**Minimum direct gap, ionisation energy and electron affinity across films with (110) faces that contain nitrogen**

In this section we look at 14 films with (110) faces that contain nitrogen, whose minimum direct gap, ionisation energy and electron affinity were calculated with r2SCAN in VASP and are given in the table below. The geometries entering these calculations come from a prior relaxation with PBEsol.

| crystal | crystal structure | film | minimum direct gap (eV) | ionisation energy (eV) | electron affinity (eV) |
|---|---|---|---|---|---|
| AlB2N3(110) | – | 8 Å, Al at the surface | 0.334 | 2.8 | 2.482 |
| Y2Sc3N5(110) | I4/mmm | 4.7 Å | 0.859 | 3.1 | 2.228 |
| YScN2(110) | P4/mmm | 9.4 Å | 0.444 | 3.2 | 2.782 |
| ScAlN2(110) | P4/mmm | 4.3 Å | 1.458 | 3.6 | 2.140 |
| Sc4AlN5(110) | I4/mmm | 8.8 Å | 0.775 | 3.7 | 2.895 |
| ScInN2(110) | P4/mmm | 6.8 Å | 0.823 | 3.8 | 3.665 |
| Sc2GaN3(110) | I4/mmm | 8.8 Å | 1.510 | 4.0 | 2.496 |
| Al5In2N7(110) | – | 11 Å, In at the surface | 0.688 | 4.6 | 3.936 |
| Al2GaN3(110) | – | 9 Å, Ga at the surface | 0.644 | 4.7 | 4.104 |
| Al3P2N(110) | – | 12 Å, N at the surface | 1.006 | 4.9 | 3.933 |
| MgSiN2(110) | I-42d | 9.8 Å | 3.326 | 5.5 | 2.396 |
| Mg2HgSi3N6(110) | – | 10 Å, Hg at the surface | 2.693 | 5.8 | 3.305 |
| AlN(110) | zinc blende | 10.8 Å | 3.320 | 5.8 | 2.705 |
| Al5B2N7(110) | – | 11 Å, B at the surface | 1.940 | 6.7 | 4.974 |

We can see a general tendency here: where the ionisation energy is higher, the minimum direct gap is mostly larger as well. Looking closely, Al2GaN3(110) and ScAlN2(110) do not fit the pattern. The ionisation energy is 4.7 eV for Al2GaN3(110) and 3.6 eV for ScAlN2(110), while the minimum direct gap is 0.644 eV for Al2GaN3(110) and 1.458 eV for ScAlN2(110), so the minimum direct gap of Al2GaN3(110) is smaller. The minimum direct gap is largest for MgSiN2(110), where it reaches 3.326 eV, and smallest for AlB2N3(110), where it comes to 0.334 eV.